This table collects PBEsol results for the distance to the site's neighbours and change in volume per atom of 17 point defects in crystals that contain tantalum. I performed the calculations with the unnamed plane-wave code.

```
crystal,crystal structure,defect,mean distance to neighbours (Å),change in volume (%)
LaTaO4,Cmc2_1,6.25% Se,2.54,4.8
Li7TaO6,R3,"Zn-doped, cell of 28 atoms",2.10,3.8
TiTaCN,R3m,"Sb-doped, cell of 28 atoms",2.23,2.0
Ta2Si,I4/mcm,"Au-doped, cell of 24 atoms",2.67,1.7
Ta5Si3,I4/mcm,"Sb-doped, cell of 32 atoms",2.84,1.6
TaNbP2,Cm,"Zr-doped, cell of 36 atoms",2.57,0.8
Y2TaNbO8,C2,"F-doped, cell of 24 atoms",2.09,0.5
TaWN2,Pmm2,"Hf-doped, cell of 32 atoms",2.23,0.5
LiTaO3,R3c,"Cu-doped, cell of 70 atoms",2.41,0.3
LaYTa2O8,C2,"Nb-doped, cell of 48 atoms",1.90,0.0
ScTaPb2O6,Pmm2,"Sn-doped, cell of 40 atoms",2.55,0.0
Ta2O5,Cmmm,10% H,1.95,0.0
TaNbMo4P6,Cm,"S-doped, cell of 24 atoms",2.46,-0.1
ZrTa5C6,P-3m1,"N-doped, cell of 48 atoms",2.26,-0.1
TaNbC2,R-3m,"N-doped, cell of 28 atoms",2.27,-0.2
Ta3Nb2VC3,P3m1,"Ti-doped, cell of 36 atoms",2.13,-0.4
TaBiO4,P-1,"Ge-doped, cell of 24 atoms",2.40,-0.6
```

At the upper end of the distance to the site's neighbours values lies Sb-doped Ta5Si3 with 2.84 Å. At the lower end lies Nb-doped LaYTa2O8 with 1.90 Å. No consistent trend links the change in volume per atom to the distance to the site's neighbours among these crystals.